We calculated the volume per atom, shear modulus and bulk modulus of 20 crystals that contain gold with PET-OMAD-S, using UPET 0.3.1, and collected the results in the table.

```
crystal           structure  volume per atom (Å³)  shear modulus (GPa)  bulk modulus (GPa)
Zn3Cu7Au2              P321                  12.9                   36                 137
VAuO2                  R-3m                  13.2                   25                  59
CuAu                 P4/mmm                  14.2                   41                 155
Au3Pt5               I4/mmm                  15.7                   39                 231
Al4CuAu                I422                  15.9                   32                 107
Li4AlAu2Pb              R3m                  16.3                   21                  58
Cu2AuPdSn2             I4mm                  17.0                   29                 113
HfZnAu2             Heusler                  17.1                   23                 148
Cu3Au4PdSn4            C2/m                  17.9                   27                 108
TiAlAu         half-Heusler                  18.4                   65                 134
ScAu              CsCl type                  18.9                   39                 108
Ca2AuN                 Cmcm                  19.1                   35                  62
InCuAu2Sn              P3m1                  19.4                   14                  91
CuAuSnBi               P3m1                  21.7                   24                  80
GaAuTe2                R-3m                  23.6                   29                  76
In2AuSb2                P-1                  24.6                   11                  57
Cs2AuPCl6            P4/mmm                  26.5                   14                  30
Sr3Ca3ZnAu2Hg          Amm2                  29.9                   14                  32
Cs2AuPBr6            P4/mmm                  30.5                   13                  27
AgAuHg2Te2I2         Pmc2_1                  33.0                    8                  24
```

Among these crystals, Zn3Cu7Au2 has the smallest volume per atom (12.9 Å³) and AgAuHg2Te2I2 the largest (33.0 Å³). Where the volume per atom is larger, the bulk modulus is usually lower. One pair that goes against it is TiAlAu (volume per atom 18.4 Å³, bulk modulus 134 GPa) and VAuO2 (volume per atom 13.2 Å³, bulk modulus 59 GPa). TiAlAu has the larger volume per atom, yet its bulk modulus is higher. A similar volume per atom does not mean a similar bulk modulus. Au3Pt5 and Al4CuAu have a volume per atom of 15.7 Å³ and 15.9 Å³, but a bulk modulus of 231 GPa and 107 GPa.